Quantum ESPRESSO was used to calculate substitution energy and maximum gap near the Fermi level at the PBEsol level for 10 point defects in crystals that contain barium, and the table reports the values obtained.

```
crystal     crystal structure                                                              defect  substitution energy (eV)  max. gap near the Fermi level (eV)
BaSrTi2O6                P4mm                                          Fe-doped, cell of 40 atoms                       6.3                               0.486
BaSnO3       cubic perovskite                                           K-doped, cell of 35 atoms                       4.4                               0.732
Ba2TiSnO6                P4mm                                          Bi-doped, cell of 40 atoms                       2.9                               1.374
Ba2SnO4                I4/mmm                                          Pb-doped, cell of 35 atoms                       2.7                               2.262
Ba2TaBiO6                 R-3                                          Pb-doped, cell of 40 atoms                       1.0                               1.534
BaO2                   I4/mmm                                          Ca-doped, cell of 24 atoms                       0.2                               2.555
Ba2ZrTiO6               Fm-3m                                          Sr-doped, cell of 40 atoms                       0.0                               2.379
BaH2                 fluorite                                          Sr-doped, cell of 48 atoms                      -0.1                               0.875
Ba3TiFe2O9              P-3m1                                          Ga-doped, cell of 30 atoms                      -0.5                               0.284
BaTiO3                   Pmm2  F-doped, +0.8% biaxial strain in the (100) plane, cell of 40 atoms                      -0.5                               2.103
```

No clear relation between maximum gap near the Fermi level and substitution energy is seen in this table. Maximum gap near the Fermi level ranges from 0.284 eV for Ga-doped Ba3TiFe2O9 to 2.555 eV for Ca-doped BaO2. Defect energies are for neutral defects and for atoms exchanged with the pure elements.